Electron affinity, band gap and ionisation energy of films that contain oxygen from calculation

I ran rev-vdW-DF2 calculations in VASP 6.6.1 for 8 films that contain oxygen, and the table gives the electron affinity, band gap and ionisation energy that came out of them. The crystal structures used here had already been relaxed with r2SCAN.

| crystal | crystal structure | film | electron affinity (eV) | band gap (eV) | ionisation energy (eV) |
|---|---|---|---|---|---|
| GeSnO4(010) | Cmmm | 6.6 Å | 6.5 | 1.4 | 7.88 |
| SnSiO4(010) | Cmmm | 12.9 Å | 5.9 | 1.6 | 7.48 |
| CdGeO3(11-20) | R-3c | 5.3 Å | 5.2 | 1.2 | 6.41 |
| Ta2O5(010) | Pmmn | 13.0 Å | 4.8 | 1.0 | 5.80 |
| SiGeO4(001) | P2_1/c | 9.4 Å | 4.7 | 2.7 | 7.35 |
| Ga2O3(0001) | R-3c | 6.7 Å | 4.2 | 3.0 | 7.18 |
| ZrHfO4(010) | Pc | 15.7 Å | 3.7 | 3.7 | 7.49 |
| Sc2O3(100) | C2/m | 22.5 Å | 3.0 | 3.8 | 6.77 |

As a tendency, the band gap falls as the electron affinity rises in this table. Compare GeSnO4(010) with Ta2O5(010). Although GeSnO4(010) has the larger electron affinity, 6.5 eV against 4.8 eV, its band gap of 1.4 eV is larger than that of Ta2O5(010), 1.0 eV. The largest band gap in the table belongs to Sc2O3(100), at 3.8 eV, and the smallest to Ta2O5(010), at 1.0 eV.